# Table of crystals of space group P4/mmm with their Fermi velocity and mean nearest-neighbour distance

For 17 crystals of space group P4/mmm, the table gives the Fermi velocity and mean nearest-neighbour distance that PBEsol calculations in SIESTA yield. The calculations do not produce the mean atomic mass. It follows from the formula.

```
crystal,mean Fermi velocity (×10⁵ m/s),mean nearest-neighbour distance (Å),mean atomic mass (u)
InAu,13.398,2.9321,156
MgTaPt2,6.296,2.7724,149
HgPbSeS,6.452,2.8803,130
PtGeTeSe,9.770,2.7685,119
AgSn,12.083,3.0787,113
CdPd,10.451,2.8014,109
TeSe,14.644,2.9811,103
MnZn2Au,5.497,2.6291,96
Sc2ZnPb,3.242,2.9501,91
TiNbRu2,3.506,2.6577,86
Ti2AlW,3.920,2.7212,77
ZrHfN2,10.681,2.2679,74
TiGa,4.265,2.7778,59
FeNi,4.711,2.4784,57
TiAlCu2,4.553,2.5737,50
Na2AgN,2.315,2.2096,42
TiVCN,4.976,2.0817,31
```

Of all entries, AgSn has the largest mean nearest-neighbour distance, at 3.0787 Å, and TiVCN the smallest mean nearest-neighbour distance, at 2.0817 Å. Crystals with a higher mean atomic mass mostly have a larger mean nearest-neighbour distance as well.

Compare MgTaPt2 with TeSe: the mean atomic mass is 149 u for MgTaPt2 and 103 u for TeSe, while the mean nearest-neighbour distance is 2.7724 Å and 2.9811 Å. So the crystal with the higher mean atomic mass here has the smaller mean nearest-neighbour distance. The comparison of PtGeTeSe with Sc2ZnPb shows the same kind of departure. With 119 u against 91 u, PtGeTeSe has the higher mean atomic mass, but its mean nearest-neighbour distance of 2.7685 Å is smaller than that of Sc2ZnPb, which is 2.9501 Å.